**Calculated bulk modulus, shear modulus and density for crystals of four elements**

In this exercise we look at 6 crystals of four elements. Their bulk modulus, shear modulus and density were calculated with LDA, using VASP, and are listed in the table.

```
crystal             bulk modulus (GPa)  shear modulus (GPa)  density (g/cm³)
CdSnTeSe (Pmm2)                   42.6                   21            6.791
BaLaFe2O6 (Fm-3m)                201.5                  111            7.226
Zn3Hg2Te4Se (Imm2)                54.4                   20            6.920
GaInSbAs (P3m1)                   57.6                   29            5.728
CrWMo2N4 (P-3m1)                 406.4                  241           10.806
YAlIn2N4 (P2/m)                  183.2                  107            7.059
```

CrWMo2N4 has the highest density in the table, 10.806 g/cm³, and GaInSbAs the lowest, 5.728 g/cm³. On the whole, the density is higher where the bulk modulus is higher. GaInSbAs goes against this tendency. Its bulk modulus is higher than that of CdSnTeSe (57.6 GPa against 42.6 GPa), yet its density, 5.728 g/cm³, is lower than the 6.791 g/cm³ of CdSnTeSe.

These results say nothing about whether every crystal listed can actually be made. Some are known only on paper.